Here we list maximum gap near the Fermi level, defect formation energy and maximum shift of a host atom for 11 point defects in crystals that contain lead. The calculations used PBE and were run in VASP.

\begin{tabular}{lrrrrr}
\hline
crystal & crystal structure & defect & max. gap near the Fermi level (eV) & defect formation energy (eV) & max. shift of a host atom (Å) \\
\hline
ZrTi2Pb3O9 & Pmm2 & O vacancy (site 4 of 6), cell of 29 atoms & 0.967 & 4.931 & 0.2 \\
TiSnPb2O6 & Amm2 & O vacancy (next to 2 Ti), cell of 29 atoms & 1.245 & 4.486 & 0.3 \\
PbClF & P4/nmm & Pb interstitial, cell of 25 atoms & 1.064 & 4.017 & 0.6 \\
Ti2SnPb3O9 & Pm & Pb vacancy (site 3 of 3), cell of 29 atoms & 1.450 & 3.816 & 0.6 \\
MgPb2SeS2 & Immm & Mg vacancy, cell of 29 atoms & 0.808 & 3.440 & 0.3 \\
TiPbSO2 & P4mm & Pb vacancy, cell of 29 atoms & 1.193 & 2.807 & 0.2 \\
EuPbTe2 & R-3m & Pb-on-Eu antisite, cell of 28 atoms & 0.217 & 2.489 & 0.0 \\
MgPb2Se2S & P-3m1 & S vacancy, cell of 23 atoms & 0.609 & 2.038 & 0.1 \\
Sn2Pb3SeS4 & Cm & Sn-on-Pb antisite (site 3 of 3), cell of 30 atoms & 0.218 & 0.287 & 0.1 \\
Pb2SeS & R-3m & S-on-Se antisite, cell of 28 atoms & 0.483 & 0.071 & 0.1 \\
PbSe & rock salt & F interstitial, cell of 33 atoms & 0.496 & -1.749 & 0.3 \\
\hline
\end{tabular}

The O vacancy in ZrTi2Pb3O9 has the highest defect formation energy in the table, 4.931 eV. The F interstitial in PbSe has the lowest defect formation energy, -1.749 eV. As a rule of thumb, a larger maximum gap near the Fermi level comes with a higher defect formation energy in this table. Some crystals do not follow it. One exception is the Pb vacancy in Ti2SnPb3O9. It has a larger maximum gap near the Fermi level than the O vacancy in ZrTi2Pb3O9 (1.450 eV against 0.967 eV), but its defect formation energy is lower (3.816 eV against 4.931 eV). For the 5 crystals that contain selenium, the defect formation energy averages 0.817 eV. For the remaining crystals it averages 3.758 eV.